Worked example: static permittivity, effective hole mass and birefringence of crystals of space group R3m that contain sulfur

We start from a table of 10 crystals of space group R3m that contain sulfur. For each one it gives the static permittivity, effective hole mass and birefringence, as calculated with PBEsol in the unnamed code.

```json
[
  {"crystal": "ZnBe3SeS3", "static relative permittivity": 8.17, "hole mass (mₑ)": 0.43, "birefringence, extraordinary less ordinary index": 0.02},
  {"crystal": "Be4CdSe2S3", "static relative permittivity": 8.32, "hole mass (mₑ)": 0.65, "birefringence, extraordinary less ordinary index": 0.08},
  {"crystal": "Mg4CdSe2S3", "static relative permittivity": 7.52, "hole mass (mₑ)": 0.59, "birefringence, extraordinary less ordinary index": -0.01},
  {"crystal": "MgBe3SeS3", "static relative permittivity": 8.10, "hole mass (mₑ)": 0.54, "birefringence, extraordinary less ordinary index": 0.02},
  {"crystal": "Zn2SeS", "static relative permittivity": 9.72, "hole mass (mₑ)": 0.30, "birefringence, extraordinary less ordinary index": 0.01},
  {"crystal": "Zn3Be2SeS4", "static relative permittivity": 8.72, "hole mass (mₑ)": 0.41, "birefringence, extraordinary less ordinary index": 0.03},
  {"crystal": "Mg2SeS", "static relative permittivity": 7.07, "hole mass (mₑ)": 0.64, "birefringence, extraordinary less ordinary index": 0.01},
  {"crystal": "ZnS", "static relative permittivity": 8.94, "hole mass (mₑ)": 0.43, "birefringence, extraordinary less ordinary index": 0.01},
  {"crystal": "LiCSN", "static relative permittivity": 4.05, "hole mass (mₑ)": 1.36, "birefringence, extraordinary less ordinary index": 0.34},
  {"crystal": "Zn3BeSeS3", "static relative permittivity": 8.95, "hole mass (mₑ)": 0.44, "birefringence, extraordinary less ordinary index": 0.00}
]
```

In this set, no crystal has an effective hole mass above that of LiCSN (1.36 mₑ), and none has one below that of Zn2SeS (0.30 mₑ). Here the effective hole mass and the static permittivity tend to move in opposite directions. Not every pair follows this. Although Be4CdSe2S3 has a larger effective hole mass than Mg4CdSe2S3 (0.65 mₑ against 0.59 mₑ), its static permittivity is higher (8.32 against 7.52). If we separate the 5 crystals that contain zinc from the rest, the mean effective hole mass is 0.40 mₑ for the first group and 0.76 mₑ for the second.